The table below contains 13 films that contain aluminium. For each of them it gives the surface energy, work function and density of states near the Fermi level, which were calculated with PBE using SIESTA 5.4.2.

| crystal | crystal structure | film | surface energy (J/m²) | work function (eV) | DOS within 0.2 eV of the Fermi level (states/eV per atom) |
|---|---|---|---|---|---|
| AlCoCu(100) | I4mm | 7.2 Å | 2.300 | 4.07 | 0.98 |
| AlWN2(11-20) | P3m1 | 9.0 Å | 1.344 | 3.51 | 0.27 |
| AlIn2P3(10-10) | P-3m1 | 13.2 Å | 0.551 | 4.34 | 0.27 |
| LiAl(110) | Fd-3m | 20.2 Å | 0.809 | 3.75 | 0.18 |
| Al3Ni(010) | Pnma | 3.7 Å | 1.770 | 3.86 | 0.86 |
| Al3Sn(100) | I4/mmm | 4.3 Å | 0.588 | 4.13 | 0.42 |
| TiAl2(100) | Cmmm | 5.9 Å | 1.809 | 3.89 | 0.69 |
| Al4CuIr(11-20) | R-3m | 8.3 Å | 1.487 | 4.24 | 0.45 |
| AlCo(110) | CsCl type | 10.1 Å | 2.284 | 4.67 | 0.63 |
| Al2CuRu(110) | Cmme | 8.7 Å | 1.781 | 4.47 | 0.51 |
| Al2Cu(110) | antifluorite | 12.3 Å | 1.373 | 4.31 | 0.40 |
| CaAlSi(11-20) | P-6m2 | 12.6 Å | 1.011 | 3.90 | 0.41 |
| Al6Co(100) | C2/m | 8.6 Å | 1.011 | 3.89 | 0.47 |

Crystals with a higher density of states near the Fermi level mostly have a higher surface energy as well, though not in every case. Not every pair follows the trend. Al3Sn(100), whose density of states near the Fermi level is higher than that of AlWN2(11-20) (0.42 states/eV per atom versus 0.27 states/eV per atom), has a surface energy of 0.588 J/m², which is lower than the 1.344 J/m² found for AlWN2(11-20). If the table is split into the 3 crystals that contain cobalt and the rest, the mean density of states near the Fermi level is 0.69 states/eV per atom for the first group and 0.45 states/eV per atom for the second.